**Bulk modulus, mean nearest-neighbour distance, shear modulus and maximum zone-centre phonon frequency without LO shift computed for crystals of space group Immm**

For 11 crystals of space group Immm, bulk modulus, mean nearest-neighbour distance, shear modulus and maximum zone-centre phonon frequency without LO shift were calculated with PET-OMat-S using UPET. The results are given below.

| crystal | bulk modulus (GPa) | mean nearest-neighbour distance (Å) | shear modulus (GPa) | max. phonon at Γ, no LO shift (cm⁻¹) |
|---|---|---|---|---|
| WB4 | 267.2 | 1.88 | 197.5 | 812.22 |
| Ta4VC5 | 305.6 | 2.19 | 175.7 | 674.63 |
| Ti5CN4 | 267.0 | 2.13 | 169.0 | 635.95 |
| Ta3Nb2C5 | 304.6 | 2.24 | 170.7 | 608.31 |
| Zr3CN2 | 232.9 | 2.31 | 149.0 | 564.58 |
| Zr2Hf2TiN5 | 242.4 | 2.24 | 134.2 | 554.87 |
| Hf3Ti2N5 | 252.9 | 2.19 | 142.7 | 551.26 |
| Hf4NbN5 | 260.7 | 2.24 | 124.4 | 528.53 |
| Ni4IrSi10 | 158.2 | 2.35 | 41.0 | 404.72 |
| Co4NiSi10 | 164.1 | 2.31 | 63.1 | 385.82 |
| Co2RuSi6 | 170.5 | 2.35 | 39.4 | 358.22 |

The largest value of bulk modulus is found for Ta4VC5, the smallest for Ni4IrSi10. The two values are 305.6 GPa and 158.2 GPa. The data show a tendency for a higher bulk modulus to go with a higher shear modulus. Compare Hf4NbN5 (bulk modulus 260.7 GPa, shear modulus 124.4 GPa) with Zr3CN2 (bulk modulus 232.9 GPa, shear modulus 149.0 GPa). Here the crystal with the higher bulk modulus has the lower shear modulus. Of the crystals in the table, 3 contain silicon. Their mean bulk modulus is 164.3 GPa, compared with 266.7 GPa for the others.